Calculated volume per atom, lattice parameter c and formation energy of crystals of space group C222 that contain nitrogen

Using Quantum ESPRESSO with PBEsol, we calculated the volume per atom, lattice parameter c and formation energy of 10 crystals of space group C222 that contain nitrogen. The results are tabulated here. Mean atomic mass is derived from composition, not from the calculations.

\begin{tabular}{lrrrr}
\hline
crystal & volume per atom (Å³) & c (Å) & mean atomic mass (u) & formation energy (eV/atom) \\
\hline
Cr8CN3 & 9.375 & 5.49 & 39.17 & -0.370 \\
Ti8C3N & 12.850 & 5.92 & 36.08 & -0.871 \\
Li2Ta3NbIn2N8 & 10.542 & 6.16 & 61.96 & -0.722 \\
Li2TaNb3In2N8 & 10.582 & 6.19 & 50.95 & -0.709 \\
Ta4Nb4SiCN4 & 12.757 & 6.40 & 85.11 & -0.700 \\
Y2Sc5AlN8 & 11.718 & 6.44 & 33.85 & -1.819 \\
Y2Sc5GaN8 & 11.844 & 6.46 & 36.52 & -1.706 \\
Zr4Ta4SiCN4 & 13.716 & 6.59 & 84.63 & -0.929 \\
Cs3Zr3Cu2AuN6 & 19.928 & 6.80 & 72.03 & -0.553 \\
Cs3Zr3CuAu2N6 & 20.597 & 6.83 & 80.93 & -0.456 \\
\hline
\end{tabular}

Among all entries, Cs3Zr3CuAu2N6 has the largest volume per atom at 20.597 Å³, while Cr8CN3 has the smallest at 9.375 Å³. Crystals with a larger volume per atom tend to have a larger lattice parameter c as well.

Compared with Y2Sc5AlN8, Ti8C3N has a larger volume per atom (12.850 Å³ versus 11.718 Å³) and yet a smaller lattice parameter c (5.92 Å versus 6.44 Å). Among the 3 crystals that contain zirconium, the mean volume per atom is 18.080 Å³. For all others it is 11.381 Å³.